### Crystals of space group R3 that contain oxygen: calculated minimum direct gaps

The table below lists the minimum direct gaps of 10 crystals of space group R3 that contain oxygen, calculated with LDA in Quantum ESPRESSO. These calculations start from structures that had already been relaxed with PBEsol. Unlike the other columns, the mean atomic mass requires no calculation, as it is fixed by the formula.

| crystal | minimum direct gap (eV) | mean atomic mass (u) |
|---|---|---|
| TiCd2SnO6 | 2.3 | 49 |
| ScAl2BiO6 | 3.0 | 40 |
| NaLiTiMoO6 | 2.4 | 27 |
| NaLiZrMoO6 | 2.4 | 31 |
| NaLiHfMoO6 | 2.3 | 40 |
| KLiTa2O6 | 2.8 | 50 |
| ZnCdSn2O6 | 1.3 | 51 |
| LaYScAlO6 | 4.5 | 40 |
| Al2GeSnO6 | 1.9 | 34 |
| Y2ScBiO6 | 3.2 | 53 |

Sorting by minimum direct gap does not bring the mean atomic mass into any recognisable order.